## Work function, density of states near the Fermi level, surface energy and mean nearest-neighbour distance: results for films with (110) faces

The table below lists work function, density of states near the Fermi level, surface energy and mean nearest-neighbour distance for 7 films with (110) faces, calculated with r2SCAN in the unnamed code.

| crystal | crystal structure | film | work function (eV) | DOS within 0.2 eV of the Fermi level (states/eV per atom) | surface energy (J/m²) | mean nearest-neighbour distance (Å) |
|---|---|---|---|---|---|---|
| RuO2(110) | rutile | 9.5 Å | 5.43 | 0.68 | 1.449 | 1.92 |
| PtSi(110) | Pnma | 9.1 Å | 4.86 | 0.30 | 1.532 | 2.37 |
| Nb8Sn(110) | I4/mmm | 13.9 Å | 4.54 | 1.16 | 2.614 | 2.80 |
| TiAlCoRu(110) | F-43m | 8.3 Å | 4.50 | 0.50 | 2.751 | 2.48 |
| Al5Co2NiIr2(110) | P2/m | 7.9 Å | 4.44 | 0.57 | 2.763 | 2.42 |
| TiSi(110) | Pnma | 9.5 Å | 4.05 | 0.50 | 1.901 | 2.45 |
| Ta2CN(110) | Cmc2_1 | 8.2 Å | 2.93 | 0.35 | 2.910 | 2.14 |

Crystals with a higher surface energy mostly have a smaller work function. The tendency does not hold for TiAlCoRu(110) and TiSi(110). With surface energy values of 2.751 J/m² and 1.901 J/m², the work function of TiAlCoRu(110) is larger: 4.50 eV against 4.05 eV. Work function is largest for RuO2(110) (5.43 eV) and smallest for Ta2CN(110) (2.93 eV).